## A table of computed densities of states near the Fermi level for crystals of two elements

Computed values of the densities of states near the Fermi level are given for 10 crystals of two elements. We used r2SCAN+rVV10 within the unnamed code. The mean atomic mass follows from the composition. It is not an output of the calculations.

| crystal | mean atomic mass (u) | DOS within 0.2 eV of the Fermi level (states/eV per atom) |
|---|---|---|
| MoS2 (P6_3mc) | 53 | 0.380 |
| MnGa4 (Im-3m) | 67 | 0.279 |
| CoGe2 (fluorite) | 68 | 0.427 |
| GaAs (rock salt) | 72 | 0.516 |
| Te2C (CdI2 type) | 89 | 0.597 |
| Mn3Ir (P6_3/mmc) | 89 | 1.031 |
| GaSb (rock salt) | 96 | 0.523 |
| HfN (NiAs type) | 96 | 0.250 |
| GaBi (rock salt) | 139 | 0.546 |
| Pt3Te4 (R-3m) | 157 | 0.307 |

Knowing the mean atomic mass of a crystal here does not indicate its density of states near the Fermi level in any clear way. Mn3Ir has the highest density of states near the Fermi level in the table, at 1.031 states/eV per atom. HfN has the lowest, at 0.250 states/eV per atom.